## Overview of maximum gap near the Fermi level and maximum atomic spin moment in zinc-doped crystals that contain oxygen

The values below are maximum gap near the Fermi level and maximum atomic spin moment of 6 zinc-doped crystals that contain oxygen, computed with LDA as implemented in CP2K. The crystal structures were relaxed beforehand with a different method, PBE.

| crystal | crystal structure | defect | max. gap near the Fermi level (eV) | max. spin moment of an atom (μB) |
|---|---|---|---|---|
| FeBO3 | R-3c | Zn-doped, cell of 40 atoms | 0.517 | 4.02 |
| AlNi2SbO6 | R3 | Zn-doped, cell of 40 atoms | 0.580 | 1.43 |
| InOF | Fddd | Zn-doped, cell of 24 atoms | 1.087 | 0.18 |
| GaIn3O6 | R3 | Zn-doped, cell of 40 atoms | 0.838 | 0.13 |
| AlGaIn2O6 | P-6m2 | Zn-doped, cell of 30 atoms | 1.495 | 0.11 |
| In2O3 | Ia-3 | Zn-doped, cell of 40 atoms | 0.636 | 0.11 |

The largest maximum gap near the Fermi level in the table belongs to Zn-doped AlGaIn2O6 (1.495 eV), the smallest to Zn-doped FeBO3 (0.517 eV). As a tendency, maximum atomic spin moment and maximum gap near the Fermi level move in opposite directions across these crystals. Compare Zn-doped InOF and Zn-doped In2O3: the maximum atomic spin moment is 0.18 μB for Zn-doped InOF and 0.11 μB for Zn-doped In2O3, yet the maximum gap near the Fermi level of Zn-doped InOF, 1.087 eV, is larger than that of Zn-doped In2O3, 0.636 eV.